For 11 crystals that contain palladium, we calculated the volume per atom and density of states near the Fermi level with PBEsol, using VASP 6.6.1. The results are collected in the table.

| crystal | structure | volume per atom (Å³) | DOS within 0.2 eV of the Fermi level (states/eV per atom) |
|---|---|---|---|
| NiPdSi2 | P4mm | 12.7 | 0.284 |
| Ag2PdSn | P2_1/m | 17.2 | 0.352 |
| CoPdPtSi3 | P4mm | 12.8 | 0.516 |
| LuPd | CsCl type | 19.5 | 0.537 |
| NiPdBi2 | P-3m1 | 20.5 | 0.577 |
| HfPd4Ge | P-6m2 | 15.6 | 0.585 |
| MnCoCu5Pd | Pmm2 | 11.9 | 0.620 |
| GdPd | Cmcm | 22.1 | 0.761 |
| Fe2Ni5Pd | Pmmm | 11.2 | 0.769 |
| MnFeCoPd | Pmmm | 12.7 | 0.868 |
| NiPd | P6/mmm | 14.4 | 1.643 |

If you sort the crystals by volume per atom, the density of states near the Fermi level column shows no clear pattern. Averaged over the 3 crystals that contain cobalt, the volume per atom comes to 12.5 Å³. The other crystals average 16.6 Å³. With 22.1 Å³, the volume per atom of GdPd is the largest in this table. The volume per atom of Fe2Ni5Pd, 11.2 Å³, is the smallest.